Density of states near the Fermi level, outward shift of the neighbours and defect formation energy of selenium vacancies in crystals that contain selenium

The values in the table were obtained from r2SCAN+D3(BJ) calculations in VASP 6.6.1 and cover the density of states near the Fermi level, outward shift of the neighbours and defect formation energy of 14 selenium vacancies in crystals that contain selenium.

```
crystal    crystal structure                                       defect  DOS within 0.4 eV of the Fermi level (states/eV per atom)  mean outward shift of neighbours (Å)  defect formation energy (eV)
HfTiSe4                P-3m1  Se vacancy (next to 3 Ti), cell of 23 atoms                                                        0.4                                 0.302                         2.906
TaW3Se8                 Pmm2   Se vacancy (site 3 of 4), cell of 23 atoms                                                        0.2                                -0.193                         2.970
NbMoSe2S2               P3m1   Se vacancy (site 1 of 4), cell of 35 atoms                                                        0.4                                 0.017                         3.229
NbMo3Se8                Pmm2   Se vacancy (site 3 of 4), cell of 23 atoms                                                        0.4                                -0.030                         3.413
Hf2TeSe2S               P3m1   Se vacancy (site 1 of 2), cell of 23 atoms                                                        0.3                                -0.006                         4.318
TaSnSe4                P-3m1  Se vacancy (next to 3 Ta), cell of 23 atoms                                                        0.2                                 0.428                         2.360
NbW3Se8                 Pmm2   Se vacancy (site 2 of 4), cell of 23 atoms                                                        0.2                                -0.190                         2.978
PtTeSe                 P-3m1                 Se vacancy, cell of 23 atoms                                                        0.3                                 0.121                         1.751
TaWSe3S                 P3m1   Se vacancy (site 2 of 3), cell of 23 atoms                                                        0.4                                -0.051                         3.678
NiTeSe                  P3m1                 Se vacancy, cell of 26 atoms                                                        0.5                                 0.180                         1.282
NbMoSe4                P-6m2  Se vacancy (next to 3 Mo), cell of 23 atoms                                                        0.5                                -0.024                         3.510
NbBSe                   R-3m                 Se vacancy, cell of 23 atoms                                                        0.2                                 0.049                         2.576
Ta2Se                 P4/nmm                 Se vacancy, cell of 23 atoms                                                        0.5                                -0.036                         1.291
HfTeSe                  P3m1                 Se vacancy, cell of 26 atoms                                                        0.4                                 0.359                         4.300
```

The Se vacancy in TaSnSe4 gave the largest outward shift of the neighbours of all the crystals listed (0.428 Å), and the Se vacancy in TaW3Se8 gave the smallest outward shift of the neighbours (-0.193 Å). In this table, the outward shift of the neighbours and the defect formation energy showed no clear relation. Averaged over the 3 crystals that contain tungsten, the outward shift of the neighbours was -0.145 Å. For the other crystals, the mean was 0.124 Å.